Each of the 7 crystals of space group P2_1/c in the table has been treated with PBEsol in VASP, and the electronic permittivity, band gap and static permittivity given there are the results of these calculations.

| crystal | electronic relative permittivity | band gap (eV) | static relative permittivity |
|---|---|---|---|
| SrMgO4 | 3.390 | 2.6 | 11.07 |
| LiLa2TaO6 | 4.818 | 3.9 | 30.11 |
| LiBO2 | 2.654 | 5.5 | 5.35 |
| LiBeN | 4.538 | 2.6 | 9.43 |
| ZrHfO4 | 4.939 | 3.7 | 30.83 |
| NaCO2 | 2.359 | 3.3 | 5.75 |
| CaMgO4 | 3.308 | 3.4 | 10.11 |

A higher electronic permittivity generally goes along with a higher static permittivity in this table. A comparison of LiBO2 with NaCO2 runs the other way. With 2.654 against 2.359, the electronic permittivity of LiBO2 is higher, while its static permittivity, 5.35 against 5.75, is lower.